**Elastic constant C11, elastic constant C13 and elastic constant C12 of crystals that contain mercury**

This table holds calculated elastic constant C11, elastic constant C13 and elastic constant C12 for 14 crystals that contain mercury. The method is PBEsol, and the program is VASP.

```json
[
  {"crystal": "Cs2HgF4", "structure": "I4/mmm", "C11 (GPa)": 55.19, "C13 (GPa)": 25.86, "C12 (GPa)": 15},
  {"crystal": "Tl2HgSiTe4", "structure": "I-42m", "C11 (GPa)": 36.66, "C13 (GPa)": 18.32, "C12 (GPa)": 22},
  {"crystal": "LiHgAs3O6", "structure": "R3", "C11 (GPa)": 41.02, "C13 (GPa)": 4.41, "C12 (GPa)": 23},
  {"crystal": "Hg3Te2Se", "structure": "I-4m2", "C11 (GPa)": 69.37, "C13 (GPa)": 39.15, "C12 (GPa)": 27},
  {"crystal": "NaHgAs3O6", "structure": "R3", "C11 (GPa)": 41.32, "C13 (GPa)": 9.69, "C12 (GPa)": 28},
  {"crystal": "Mg2HgTe3", "structure": "P3m1", "C11 (GPa)": 59.34, "C13 (GPa)": 25.97, "C12 (GPa)": 31},
  {"crystal": "HgZnTe2", "structure": "R3m", "C11 (GPa)": 71.14, "C13 (GPa)": 29.61, "C12 (GPa)": 32},
  {"crystal": "TlAgHg2Te4", "structure": "I-42m", "C11 (GPa)": 51.43, "C13 (GPa)": 36.31, "C12 (GPa)": 36},
  {"crystal": "HgCdSe2", "structure": "R3m", "C11 (GPa)": 77.11, "C13 (GPa)": 36.90, "C12 (GPa)": 42},
  {"crystal": "Zn2CdHgSe4", "structure": "P3m1", "C11 (GPa)": 78.74, "C13 (GPa)": 39.47, "C12 (GPa)": 44},
  {"crystal": "Cd2HgS3", "structure": "P3m1", "C11 (GPa)": 90.39, "C13 (GPa)": 44.09, "C12 (GPa)": 50},
  {"crystal": "Mg4HgS5", "structure": "R3m", "C11 (GPa)": 84.27, "C13 (GPa)": 42.02, "C12 (GPa)": 51},
  {"crystal": "Hg2Pb", "structure": "P6/mmm", "C11 (GPa)": 67.43, "C13 (GPa)": 46.56, "C12 (GPa)": 61},
  {"crystal": "MgHgO2", "structure": "P3m1", "C11 (GPa)": 117.73, "C13 (GPa)": 84.26, "C12 (GPa)": 76}
]
```

The elastic constant C12 ranges from 15 GPa for Cs2HgF4 up to 76 GPa for MgHgO2. Crystals with a higher elastic constant C13 mostly have a higher elastic constant C12 too. HgZnTe2 and Hg3Te2Se are one counterexample. The elastic constant C13 of Hg3Te2Se (39.15 GPa) is higher than that of HgZnTe2 (29.61 GPa), but the elastic constant C12 of Hg3Te2Se (27 GPa) is lower than that of HgZnTe2 (32 GPa). The 3 crystals that contain magnesium have a mean elastic constant C12 of 53 GPa. The others average 35 GPa.